Computed minimum direct gap, effective hole mass and effective electron mass of selected crystals that contain germanium

This table covers 15 crystals that contain germanium. For each of them it gives the minimum direct gap, effective hole mass and effective electron mass. The values come from GLLB-SC calculations run in GPAW. The calculations used structures relaxed earlier with PBEsol.

```
crystal,structure,minimum direct gap (eV),hole mass (mₑ),electron mass (mₑ)
MgGa2GeN4,I-4,3.45,0.609,0.216
Mg2GeSnN4,Pc,3.45,0.694,0.255
Ge3SnO8,Immm,3.08,1.705,0.259
Si7Ge8Sn,P-4m2,0.58,0.163,0.305
GeC,zinc blende,4.11,0.342,0.327
GeSnTeSe,R3m,0.39,0.101,0.335
SiGeO4,Cmmm,5.37,1.379,0.384
HfSi2GeO8,Imm2,5.10,1.893,0.421
ZnTl2GeSe4,I-42m,1.08,0.548,0.457
Si3GeO8,Pmmm,6.46,1.494,0.476
ZrGePb2N4,Cm,3.66,0.966,0.579
Ti2Pt2SiGe,R3m,1.85,0.673,0.586
SiGeO4,C222_1,7.71,2.559,0.588
TiGeO4,Pmn2_1,3.59,1.843,0.722
Ti3GeO8,P2/m,3.56,2.064,0.920
```

Crystals with a larger minimum direct gap mostly have a larger effective hole mass as well. Compare GeC with Ge3SnO8. GeC has the larger minimum direct gap of the two, 4.11 eV against 3.08 eV. Its effective hole mass is still smaller, 0.342 mₑ against 1.705 mₑ. This pair is an exception. Split the table into the 7 crystals that contain oxygen and the others. The mean minimum direct gap is 4.98 eV in the first group. It is 2.32 eV in the second. Sorted by minimum direct gap, the table starts with GeSnTeSe at 0.39 eV. It ends with SiGeO4 (C222_1) at 7.71 eV.